**Crystals that contain aluminium: density and volume per atom**

This section looks at 11 crystals that contain aluminium. For each of them, the density and volume per atom were calculated with TPSS, using VASP.

```
crystal            density (g/cm³)  volume per atom (Å³)
AlPt (P2_13)                  12.6                 14.65
ThAl2Au2 (P4/nmm)             11.2                 20.13
Ba2AlOsO6 (Fm-3m)              7.8                 12.48
AlFe3 (Fm-3m)                  7.0                 11.53
AlSb (Pa-3)                    4.6                 27.03
Al3Ge2 (P4/mbm)                4.2                 17.78
Ti3AlC (Pm-3m)                 4.2                 14.47
Al5InN6 (Pm)                   4.1                 11.35
AlBN2 (Pca2_1)                 3.4                  7.94
GaAlP2 (R3m)                   3.2                 20.65
Al2TeS2 (I4_1md)               3.1                 25.91
```

The volume per atom ranges from 7.94 Å³ for AlBN2 up to 27.03 Å³ for AlSb. Comparing the density with the volume per atom does not show a clear pattern in this table. In a crystal, density equals the average mass of an atom divided by the volume each atom occupies. Using u for mass and Å³ for volume, a factor of 1.6605 converts this ratio to g/cm³.